Ionisation energy, minimum direct gap and electron affinity across films with (11-20) faces

For 6 films with (11-20) faces, the table gives the ionisation energy, minimum direct gap and electron affinity as calculated with PBE in GPAW 26.7.0 with local orbitals. Structures come from an earlier relaxation with r2SCAN.

| crystal | crystal structure | film | ionisation energy (eV) | minimum direct gap (eV) | electron affinity (eV) |
|---|---|---|---|---|---|
| ZnCd2TeSe2(11-20) | P3m1 | 6.6 Å | 5.5 | 1.581 | 3.90 |
| MgGeN2(11-20) | R3m | 6.4 Å | 5.1 | 0.996 | 4.07 |
| Si3Ge(11-20) | R3m | 3.9 Å, H-capped | 5.0 | 2.232 | 2.74 |
| CaCd2P2(11-20) | P-3m1 | 8.6 Å | 4.4 | 0.756 | 3.60 |
| SrGaSiH(11-20) | P3m1 | 8.4 Å | 3.9 | 0.730 | 3.36 |
| Ba2PCl(11-20) | R-3m | 9.2 Å | 3.0 | 1.244 | 1.79 |

ZnCd2TeSe2(11-20) tops the table in ionisation energy with 5.5 eV, while Ba2PCl(11-20) is at the bottom with 3.0 eV. In most cases, a crystal with a larger electron affinity also has a higher ionisation energy. Not all crystals follow this. MgGeN2(11-20) has a larger electron affinity than ZnCd2TeSe2(11-20) (4.07 eV against 3.90 eV) but a lower ionisation energy (5.1 eV against 5.5 eV).